For 15 crystals of space group P3, the density and band gap shown below come from calculations with PBEsol, run in VASP.

```
crystal,density (g/cm³),band gap (eV)
LaYBr3Cl3,4.5,3.5
ZrSi3O8,2.3,5.2
Si6GeSn3C2,4.5,0.5
Ta3Mo3C2N,12.5,0.0
Cr3Ag2TeSeS5,6.0,0.0
Ta3NbCr2N6,10.8,0.0
Ca3Ag3As2P,5.7,0.0
HfSi2GeO8,3.2,4.6
HfSi3O8,2.9,5.1
TaNbCN,10.7,0.0
Y6AlGaCd2S14,4.4,2.1
TiSi3O8,2.0,4.3
TiSi2GeO8,2.4,4.3
Ti3GeO8,2.1,3.6
Na6SO5,2.5,1.4
```

Looking at density alone, Ta3Mo3C2N leads with 12.5 g/cm³, and TiSi3O8 trails with 2.0 g/cm³. Where the density is higher, the band gap is mostly smaller. The tendency has exceptions, among them HfSi3O8 and Ti3GeO8. Although the density of HfSi3O8 is higher, at 2.9 g/cm³ against 2.1 g/cm³, its band gap is larger: 5.1 eV against 3.6 eV. In the series TiSi3O8 2.0 g/cm³, ZrSi3O8 2.3 g/cm³, HfSi3O8 2.9 g/cm³, only one element changes, moving down its group, and the density grows every time. For density, the 3 crystals that contain nitrogen average 11.3 g/cm³, against 3.5 g/cm³ for the others.

One known tendency of PBEsol is to give band gaps smaller than measured.